**Computed Young's modulus and volume per atom in crystals that contain cadmium**

Here I collect 12 crystals that contain cadmium together with their Young's modulus and volume per atom. All values come from my own MACE-MPA-0 calculations in MACE.

| crystal | Young's modulus (GPa) | volume per atom (Å³) |
|---|---|---|
| Cd2TeS (R3m) | 36.9 | 31.29 |
| Mg10CdPb (P-62m) | 39.4 | 23.15 |
| MgZnCd2Se2S2 (P3m1) | 45.7 | 25.89 |
| In2Cd3Pt3 (Pmm2) | 46.0 | 18.88 |
| In2CdGeP4 (I-42m) | 68.1 | 24.89 |
| MgAlGa3CdS8 (R3m) | 75.0 | 20.00 |
| Zn2CdCoO4 (Pm) | 84.9 | 13.39 |
| CdIrO3 (Cmcm) | 109.4 | 11.73 |
| Al2Cd3SnO8 (Cm) | 111.3 | 12.74 |
| In2CdO4 (spinel) | 117.3 | 14.46 |
| Al2CdSO3 (R-3m) | 121.8 | 12.51 |
| Mg6CdO7 (R-3m) | 231.9 | 10.19 |

As a rough rule, the higher the Young's modulus, the smaller the volume per atom, with some exceptions. Not every pair fits. For In2CdO4 and CdIrO3 the Young's modulus is 117.3 GPa and 109.4 GPa, the volume per atom 14.46 Å³ and 11.73 Å³, so In2CdO4 has the larger volume per atom in spite of its higher Young's modulus.

The 6 crystals that contain oxygen have a mean volume per atom of 12.50 Å³, the others one of 24.02 Å³. Of the crystals in the table, Cd2TeS has the largest volume per atom (31.29 Å³) and Mg6CdO7 the smallest (10.19 Å³).